**Computed values of mean nearest-neighbour distance and Fermi velocity for crystals that contain tantalum**

The 14 crystals that contain tantalum in the table below are compared by their mean nearest-neighbour distance and Fermi velocity, which were computed with VASP at the PBE+rVV10L level.

| crystal | structure | mean nearest-neighbour distance (Å) | mean Fermi velocity (×10⁵ m/s) |
|---|---|---|---|
| TaRu | CsCl type | 2.74 | 3.4 |
| TaMoN2 | Pmm2 | 2.20 | 4.4 |
| TaS2 | R3m | 2.48 | 2.7 |
| TaB2 | P6/mmm | 2.01 | 8.6 |
| TiTaW2 | P4/mmm | 2.78 | 4.8 |
| TaNbP2 | P-6m2 | 2.54 | 3.7 |
| Ta2Ni | antifluorite | 2.57 | 3.0 |
| TaCu | P4/mmm | 2.76 | 4.7 |
| TaW2Mo | P4/mmm | 2.77 | 7.7 |
| TaNbN2 | P-6m2 | 2.21 | 4.3 |
| TaAl3 | I4/mmm | 2.72 | 3.4 |
| TaC | zinc blende | 2.09 | 6.9 |
| TaNbW2 | P4/mmm | 2.80 | 6.6 |
| HfTa | Cmmm | 2.95 | 4.0 |

In this table, the mean nearest-neighbour distance and the Fermi velocity do not seem to be related in any clear way. Although the mean nearest-neighbour distance of TaCu (2.76 Å) is almost equal to that of TaW2Mo (2.77 Å), the two crystals differ clearly in Fermi velocity, with 4.7 ×10⁵ m/s and 7.7 ×10⁵ m/s. The two ends of the range of mean nearest-neighbour distance are HfTa, with the largest mean nearest-neighbour distance of 2.95 Å, and TaB2, with the smallest mean nearest-neighbour distance of 2.01 Å.